Distance to the site's neighbours, change in volume per atom and density of states near the Fermi level of point defects in crystals that contain silicon: calculated values

Using the unnamed code and PBE, we determined the distance to the site's neighbours, change in volume per atom and density of states near the Fermi level of 17 point defects in crystals that contain silicon. The table summarizes these results.

| crystal | crystal structure | defect | mean distance to neighbours (Å) | change in volume (%) | DOS within 0.4 eV of the Fermi level (states/eV per atom) |
|---|---|---|---|---|---|
| TiCoNiSi6 | P3m1 | 4.17% Ga | 2.576 | 0.8 | 0.32 |
| TiTaSi4 | F222 | Mo-doped, cell of 36 atoms | 2.857 | −0.3 | 0.32 |
| Co3RuSi4 | R3 | 12.5% Bi | 2.771 | 8.2 | 0.49 |
| HfTiSi4 | C2/m | 4.17% Al | 2.698 | 0.4 | 0.27 |
| Ni4SiGe3 | Pm | 8.33% Al | 2.447 | −0.3 | 0.32 |
| HfTiSi2 | P2_1/m | V-doped, cell of 32 atoms | 2.631 | −1.5 | 0.40 |
| PdPt5Si3 | C2 | Ni-doped, cell of 36 atoms | 2.671 | −0.8 | 0.30 |
| MoSiC2 | P6_3mc | Al-doped, cell of 32 atoms | 2.011 | 0.9 | 0.45 |
| NbSiC2 | P3m1 | N-doped, cell of 32 atoms | 1.941 | −0.7 | 0.32 |
| SrAl2GaSi | P-3m1 | Au-doped, cell of 40 atoms | 2.596 | 0.1 | 0.34 |
| NiPtSiGe | Pm | Co-doped, cell of 32 atoms | 2.576 | −1.5 | 0.34 |
| Si13C3 | Pm | 3.85% Sb | 2.507 | 4.1 | 0.16 |
| Si9Sn5 | R3m | Bi-doped, cell of 42 atoms | 2.783 | 0.9 | 0.12 |
| Co4NiSi10 | C2/m | 25% Pt | 2.492 | 5.2 | 0.25 |
| CoPtSi4 | R-3m | Fe-doped, cell of 24 atoms | 2.329 | 0.1 | 0.26 |
| NiSi | Pnma | 6.25% Au | 2.607 | 2.5 | 0.31 |
| TiVSiGe | Pmm2 | 12.5% In | 2.837 | 2.1 | 0.73 |

The 4 crystals that contain cobalt had a mean change in volume per atom of 3.6 %, compared with 0.5 % for the others. The density of states near the Fermi level and the change in volume per atom did not follow each other in any evident way.